We start from a table of 8 crystals of space group F-43m that contain oxygen. For each one it gives the minimum optical phonon frequency and lattice parameter a, as calculated with r2SCAN in VASP 6.6.1.

| crystal | min. optical phonon at Γ (cm⁻¹) | a (Å) |
|---|---|---|
| KHfTiBiO6 | -262.93 | 7.985 |
| SiCO4 | -222.04 | 6.823 |
| MgAl4PbO8 | 151.53 | 8.426 |
| HfSiO4 | 47.62 | 8.185 |
| BaPbSO6 | -32.02 | 8.217 |
| BaSiSO6 | -383.89 | 7.222 |
| BaSnSO6 | -136.13 | 7.589 |
| MgAl4CdO8 | 175.16 | 8.245 |

As a rule, the lattice parameter a and the minimum optical phonon frequency rise together here, although the rule need not hold for every pair. A case that runs against it is KHfTiBiO6, whose lattice parameter a of 7.985 Å exceeds the 6.823 Å of SiCO4, while its minimum optical phonon frequency of -262.93 cm⁻¹ is lower than the value for SiCO4, -222.04 cm⁻¹. The lattice parameter a ranges from 6.823 Å for SiCO4 up to 8.426 Å for MgAl4PbO8. The 3 crystals that contain silicon have a mean lattice parameter a of 7.410 Å. The others have a mean of 8.092 Å. A word on reading the table: the phonon frequencies shown as negative are imaginary frequencies. They show that this form of the structure is not stable.